## Crystals that contain oxygen and their calculated mean nearest-neighbour distance, elastic constant C13 and minimum direct gap

This table holds calculated values of the mean nearest-neighbour distance, elastic constant C13 and minimum direct gap for 10 crystals that contain oxygen, obtained with rVV10 in the unnamed code. The mean atomic mass is given by the formula and is not a calculated result.

```
crystal    structure  mean nearest-neighbour distance (Å)  C13 (GPa)  mean atomic mass (u)  minimum direct gap (eV)
HfZnGe2O5       P3m1                               2.0463      18.87                  52.1                    0.242
NiPtO4         P-3m1                               1.9983      31.52                  53.0                    0.523
W3MoO8         P-6m2                               2.0633      14.42                  64.6                    1.107
BaSnO2          P4mm                               2.3662      43.09                  72.0                    1.355
WO2         P6_3/mmc                               2.0661      14.75                  71.9                    1.477
MgSn3O4         P4mm                               2.1662      13.57                  55.6                    1.811
ZnSnO2          P4mm                               2.0912      12.37                  54.0                    1.827
SnO           P4/nmm                               2.2671      16.35                  67.4                    2.034
TeCO             R3m                               1.4300       2.83                  51.9                    2.699
SiO2       CdI2 type                               1.8136       8.95                  20.0                    5.844
```

Crystals with a higher elastic constant C13 tend to have a smaller minimum direct gap, though the relation is not strict. The tendency does not hold for BaSnO2 and HfZnGe2O5. With 43.09 GPa against 18.87 GPa, BaSnO2 has the higher elastic constant C13, yet its minimum direct gap is larger: 1.355 eV against 0.242 eV.

Likewise, SnO has a higher elastic constant C13 than W3MoO8 (16.35 GPa versus 14.42 GPa) and still has a minimum direct gap that is larger, with 2.034 eV against 1.107 eV. The elastic constant C13 is highest for BaSnO2, at 43.09 GPa, and lowest for TeCO, at 2.83 GPa.